Crystals of space group Immm and their calculated band gap, formation energy and density

For 8 crystals of space group Immm, the band gap, formation energy and density given below were obtained from r2SCAN calculations performed in the unnamed plane-wave code.

| crystal | band gap (eV) | formation energy (eV/atom) | density (g/cm³) |
|---|---|---|---|
| Ta2NbC3 | 0.00 | -0.73 | 12.176 |
| Ir3SnO8 | 0.00 | -1.12 | 10.346 |
| CoIr2Si6 | 0.00 | -0.48 | 7.925 |
| HfSn3O8 | 2.49 | -2.33 | 7.494 |
| KNaBi8I2O12 | 2.47 | -1.17 | 5.880 |
| Zr2TiO6 | 2.15 | -3.44 | 5.788 |
| TiGe3O8 | 2.20 | -2.17 | 5.673 |
| CoNi2Si6 | 0.00 | -0.42 | 5.008 |

Separating the 5 crystals that contain oxygen from the others gives mean band gap values of 1.86 eV and 0.00 eV, respectively. Crystals with a larger band gap tend to have a lower formation energy. Comparing KNaBi8I2O12 with Zr2TiO6 gives a counterexample. The band gap of KNaBi8I2O12 (2.47 eV) exceeds that of Zr2TiO6 (2.15 eV), while the formation energy of KNaBi8I2O12 (-1.17 eV/atom) is higher than that of Zr2TiO6 (-3.44 eV/atom).